### Table of band gap, density and mean nearest-neighbour distance for crystals that contain oxygen

The table below gives the band gap, density and mean nearest-neighbour distance of 19 crystals that contain oxygen, calculated with vdW-DF-C09 in SIESTA. The mean atomic mass follows from the formula of each crystal and was not calculated.

```
crystal            structure  band gap (eV)  mean atomic mass (u)  density (g/cm³)  mean nearest-neighbour distance (Å)
RuBiO3                   R3c          0.000                 71.61              9.9                                 2.11
Sc3ZnO                 Pm-3m          0.000                 43.25              4.5                                 2.33
BaTaO3      cubic perovskite          0.000                 73.26              8.9                                 2.21
Ba2Sc2CuO6            I4/mmm          0.000                 47.65              5.5                                 2.05
Ba2La2CuO6            I4/mmm          0.000                 64.73              6.5                                 2.24
BaFeCO2               P4/mmm          0.000                 47.44              6.3                                 2.11
BaPbO3      cubic perovskite          0.000                 78.51              8.0                                 2.34
CrCdO2                P4/mmm          0.000                 49.10              6.9                                 2.08
In2O3                 P3_121          0.146                 55.53              7.4                                 2.16
BaSn2PbO6               Amm2          0.463                 67.79              7.9                                 2.18
SnPbO2                P4/nmm          0.506                 89.48              7.8                                 2.29
SnO2                I4_1/amd          0.894                 50.24              5.8                                 2.10
ZnO                rock salt          1.134                 40.69              7.0                                 2.13
AlInO3                    Cm          1.743                 37.96              5.7                                 1.91
MoSnO5                P2_1/m          2.075                 42.09              5.7                                 1.89
LiGaO2              P6_3/mmc          2.574                 27.17              4.1                                 1.85
Mg6ZnCdO8               P2/m          2.680                 28.23              4.7                                 2.12
CaTiSnPbO6             F-43m          2.992                 50.98              6.7                                 2.13
AlBO3                   R-3c          5.766                 17.16              3.6                                 1.50
```

Of all the crystals listed, RuBiO3 has the highest density (9.9 g/cm³) and AlBO3 the lowest (3.6 g/cm³). A higher density usually goes with a higher mean atomic mass in this table. This is a tendency, and it has exceptions. ZnO and SnO2 run against this: ZnO has the higher density (7.0 g/cm³ against 5.8 g/cm³), yet its mean atomic mass is lower (40.69 u against 50.24 u). For SnO2 the atoms are heavier than for ZnO, but they also take up more room, 14.37 Å³ per atom against 9.62 Å³. Because density is mean atomic mass over volume per atom, the larger volume explains why SnO2 is the less dense of the two.